Here you will find 16 point defects in crystals that contain silicon together with their outward shift of the neighbours and defect formation energy. Every value comes from a PBE calculation run in VASP 6.6.1.

```
crystal     crystal structure                                                           defect  mean outward shift of neighbours (Å)  defect formation energy (eV)
ZnSiO3                   Imm2                              Si-on-Zn antisite, cell of 30 atoms                                 0.071                          0.95
V3Si                    Pm-3n                               V-on-Si antisite, cell of 32 atoms                                 0.013                          2.22
SiGeSn2                   R3m                              Sn-on-Ge antisite, cell of 28 atoms                                 0.129                          0.17
Mg2SiGeO6                  R3                              Si-on-Ge antisite, cell of 40 atoms                                -0.088                         -2.86
NiSi2                fluorite                              Si-on-Ni antisite, cell of 24 atoms                                 0.076                          1.82
Hf2TiWSi8                C222  Si vacancy (next to 2 Hf, 9 Si, 2 Ti and 1 W), cell of 23 atoms                                -0.094                          1.49
MgSiP2                  I-42d                               Si-on-P antisite, cell of 32 atoms                                 0.077                          2.13
W2SiGeO8                 Pmmm                       O vacancy (next to 2 Si), cell of 35 atoms                                -0.108                          5.24
Si8Ge7Sn                  R3m                Sn-on-Si antisite (site 5 of 8), cell of 48 atoms                                 0.178                          0.33
Si2GeC                   P3m1                 Si-on-C antisite (site 2 of 2), cell of 32 atoms                                 0.263                         -0.14
Si2GeN4                P2_1/m                       Si vacancy (site 1 of 2), cell of 27 atoms                                 0.118                         11.27
SiGeO4                   P2/c                                     Si vacancy, cell of 23 atoms                                 0.121                         13.40
WSiC2                  P6_3mc               C vacancy (next to 1 Si and 3 W), cell of 31 atoms                                 0.051                         -0.06
CoNiSi2As2                R3m       As vacancy (next to 3 Co, 1 Ni and 6 Si), cell of 23 atoms                                -0.054                          1.11
CoNi3Si8                 Pmmm               Co-on-Si antisite (next to 4 Ni), cell of 24 atoms                                 0.159                          0.48
MgAu2SiO4               P-3m1                              Mg-on-Au antisite, cell of 32 atoms                                 0.046                         -4.50
```

If you sort by outward shift of the neighbours, the Si-on-C antisite in Si2GeC comes out on top with 0.263 Å, while the O vacancy in W2SiGeO8 sits at the bottom with -0.108 Å. If you compare defect formation energy with outward shift of the neighbours row by row, no consistent trend shows up. If you split the table, the 3 crystals that contain tungsten come to a mean outward shift of the neighbours of -0.050 Å, compared with 0.085 Å for the rest. For the defect energies, the defects are neutral and atoms are taken from or returned to the pure elements.